**Table of density and lattice parameter a for crystals of the Cu3Au type**

This table contains 7 crystals of the Cu3Au type with their density and lattice parameter a, calculated with PBE in VASP. Mean atomic mass is derived from the formula, not from the calculations.

<table>
<tr><th>crystal</th><th>density (g/cm³)</th><th>mean atomic mass (u)</th><th>a (Å)</th></tr>
<tr><td>YHf3</td><td>10.71</td><td>156.09</td><td>4.5911</td></tr>
<tr><td>Tl3Cu</td><td>10.71</td><td>169.17</td><td>4.7173</td></tr>
<tr><td>CsNi3</td><td>7.57</td><td>77.25</td><td>4.0781</td></tr>
<tr><td>CaMn3</td><td>4.74</td><td>51.22</td><td>4.1573</td></tr>
<tr><td>EuBe3</td><td>4.51</td><td>44.75</td><td>4.0405</td></tr>
<tr><td>Li3Tm</td><td>3.33</td><td>47.44</td><td>4.5564</td></tr>
<tr><td>Ca3Ti</td><td>2.09</td><td>42.03</td><td>5.1090</td></tr>
</table>

In this table, mean atomic mass does not follow lattice parameter a in any clear way. Lattice parameter a: maximum 5.1090 Å for Ca3Ti, minimum 4.0405 Å for EuBe3.